Results for crystals that contain sulfur: elastic constant C13 and Poisson's ratio

Calculated quantities: elastic constant C13 and Poisson's ratio. Set: 12 crystals that contain sulfur. Method: PBE+D3(BJ). Program: unnamed code.

```
crystal,structure,C13 (GPa),Poisson's ratio
Mo4Te3Se4S,P3m1,14,0.1983
MoSeS,P-3m1,12,0.2060
ReWTeS3,P3m1,19,0.2269
TiSnSeS3,P3m1,14,0.2324
Ga2SeS,P-3m1,10,0.2435
PtSnS4,P3m1,18,0.2455
Ga2In2Te3S,R3m,13,0.2548
GaIn3Se3S,P3m1,13,0.2636
TiMoS4,P-6m2,10,0.2636
Al2SeS2,P-3m1,9,0.2663
GaTlS2,P-6m2,12,0.2688
ReTeS,R3m,34,0.3113
```

Elastic constant C13 ranges from 9 GPa for Al2SeS2 to 34 GPa for ReTeS. In this set of crystals, elastic constant C13 shows no clear dependence on Poisson's ratio. The 4 crystals that contain tellurium have a mean elastic constant C13 of 20 GPa. The others have a mean of 12 GPa.

It cannot be concluded from these calculations that all of these crystals can be made. Some exist only on paper.